The table below holds the band gap and shear modulus for 14 crystals of space group P-4m2 that contain tellurium. All values are computed with r2SCAN in VASP 6.6.1.

| crystal | band gap (eV) | shear modulus (GPa) |
|---|---|---|
| HgCdTe2 | 0.27 | 14.0 |
| TlCuTe2 | 0.00 | 16.6 |
| Th2AsPTe2 | 0.00 | 37.8 |
| Cd4Te3Se | 1.02 | 14.4 |
| Mg2TeSe | 2.53 | 15.6 |
| In3AuP2Te2 | 0.00 | 22.1 |
| Cd2TeSe | 0.91 | 14.5 |
| Al3CuAs2Te2 | 1.07 | 33.7 |
| AgInTe2 | 0.23 | 14.2 |
| In3AuSb2Te2 | 0.00 | 18.5 |
| In3CuP2Te2 | 0.28 | 27.4 |
| MgHgTe2 | 0.99 | 13.7 |
| In3AgP2Te2 | 0.30 | 20.9 |
| Hg4Te3Se | 0.00 | 13.0 |

The shear modulus and the band gap appear unrelated in this set of crystals. Averaged over the 4 crystals that contain selenium, the band gap is 1.11 eV. For the rest it is 0.31 eV. I find no steady trend in the band gap along In3CuP2Te2 0.28 eV, In3AgP2Te2 0.30 eV, In3AuP2Te2 0.00 eV, where a single element moves down a group.